For 10 crystals that contain niobium I computed the transverse speed of sound, Fermi velocity and product of resistivity and mean free path with r2SCAN in the unnamed plane-wave code, and the results are collected in the table below.

| crystal | structure | transverse speed of sound (km/s) | mean Fermi velocity (×10⁵ m/s) | resistivity × mean free path (×10⁻¹⁶ Ω m²) |
|---|---|---|---|---|
| TaNb | Cmmm | 2.005 | 5.55 | 4.2 |
| TiNbCu2 | Pmmm | 2.422 | 3.92 | 7.0 |
| Nb2Si | CdI2 type | 2.610 | 5.62 | 12.3 |
| NbRuSi | half-Heusler | 2.778 | 3.23 | 7.9 |
| HfNbSi2 | R-3m | 2.844 | 4.16 | 13.7 |
| NbMo | Cmme | 2.853 | 6.44 | 7.0 |
| NbIr3 | Cu3Au type | 3.421 | 6.56 | 12.8 |
| HfNbB2 | R-3m | 3.651 | 6.87 | 9.6 |
| HfNbC2 | P4/mmm | 4.521 | 7.52 | 10.2 |
| NbC | rock salt | 5.229 | 8.45 | 7.1 |

- The transverse speed of sound is highest for NbC, at 5.229 km/s, and lowest for TaNb, at 2.005 km/s.
- There is a general tendency for the Fermi velocity to be higher where the transverse speed of sound is higher, with some exceptions.
- The trend breaks for NbRuSi relative to TaNb, where a higher transverse speed of sound (2.778 km/s rather than 2.005 km/s) comes with a Fermi velocity that is lower, namely 3.23 ×10⁵ m/s rather than 5.55 ×10⁵ m/s.